# Electron affinity, band gap and ionisation energy in a set of films that contain sulfur

We consider 8 films that contain sulfur. Their electron affinity, band gap and ionisation energy were calculated with VASP at the HSE06 level and are listed below. The calculations use structures that had previously been relaxed with r2SCAN.

```json
[
  {"crystal": "Mg2SeS(11-20)", "crystal structure": "–", "film": "8 Å, S at the surface", "electron affinity (eV)": 2.90, "band gap (eV)": 4.072, "ionisation energy (eV)": 7.0},
  {"crystal": "MgZn2CdS4(010)", "crystal structure": "Cm", "film": "5.9 Å", "electron affinity (eV)": 3.16, "band gap (eV)": 3.656, "ionisation energy (eV)": 6.8},
  {"crystal": "HfTiS4(010)", "crystal structure": "Cmmm", "film": "16.8 Å", "electron affinity (eV)": 5.69, "band gap (eV)": 0.958, "ionisation energy (eV)": 6.6},
  {"crystal": "CdHgTeS(11-20)", "crystal structure": "P3m1", "film": "6.6 Å", "electron affinity (eV)": 3.94, "band gap (eV)": 2.152, "ionisation energy (eV)": 6.1},
  {"crystal": "ZnHgS2(10-10)", "crystal structure": "P6_3mc", "film": "3.4 Å", "electron affinity (eV)": 3.66, "band gap (eV)": 2.361, "ionisation energy (eV)": 6.0},
  {"crystal": "MgHg2Te2S(11-20)", "crystal structure": "P3m1", "film": "8.9 Å", "electron affinity (eV)": 4.05, "band gap (eV)": 1.849, "ionisation energy (eV)": 5.9},
  {"crystal": "Cd3Se2S(001)", "crystal structure": "Immm", "film": "17.7 Å", "electron affinity (eV)": 5.16, "band gap (eV)": 0.225, "ionisation energy (eV)": 5.4},
  {"crystal": "SnPbTeS(100)", "crystal structure": "Pmmn", "film": "8.7 Å", "electron affinity (eV)": 3.50, "band gap (eV)": 0.978, "ionisation energy (eV)": 4.5}
]
```

The highest ionisation energy is found for Mg2SeS(11-20) and the lowest for SnPbTeS(100). As the band gap increases, the ionisation energy mostly increases too.

ZnHgS2(10-10) and HfTiS4(010) form an exception: with band gap values of 2.361 eV and 0.958 eV, the ionisation energy of ZnHgS2(10-10) (6.0 eV) is lower than that of HfTiS4(010) (6.6 eV). Separating the 3 crystals that contain tellurium from the others gives mean ionisation energies of 5.5 eV and 6.4 eV, respectively.